Values of density, mean nearest-neighbour distance and formation energy in crystals that contain tin

Calculations with rev-vdW-DF2 in VASP supplied the density, mean nearest-neighbour distance and formation energy of the 15 crystals that contain tin shown in the table. The mean atomic mass is determined by the formula and is independent of the calculations.

```
crystal,density (g/cm³),mean nearest-neighbour distance (Å),formation energy (eV/atom),mean atomic mass (u)
Si5SnC4 (R3m),3.8,1.918,0.1074,31
ZrSnS4 (C2/m),4.1,2.568,-1.0430,56
SiSnSe2F2 (Pmn2_1),4.2,2.097,-1.3158,57
GeSnTeSe (P-6m2),4.9,2.755,-0.1452,99
MgSn3O4 (P4mm),5.1,2.147,-1.6903,56
Ge3SnSe3S (R3m),5.4,2.709,-0.3226,76
Hf4TiSnS12 (P-1),5.4,2.510,-1.4457,70
Si3SnPbC3 (R3m),6.1,2.064,-0.0167,56
ZnSnN2 (P2_1/c),6.1,2.043,-0.0052,53
CdSn2O3 (Cmme),6.2,2.201,-1.2306,66
SnTe (Cmcm),6.4,2.945,-0.2776,123
HfSnTe2Se2 (Pm),6.7,2.752,-0.6135,118
Mo3Sn2Pb2C3 (P3m1),8.4,2.328,0.4573,98
SnPb3O4 (Pmm2),8.4,2.270,-1.3064,101
HfAg2SnO4 (Cm),9.0,2.208,-1.7019,72
```

In these crystals, the density and the formation energy do not appear to be related in any clear way. The formation energy is highest for Mo3Sn2Pb2C3, with 0.4573 eV/atom, and lowest for HfAg2SnO4, with -1.7019 eV/atom.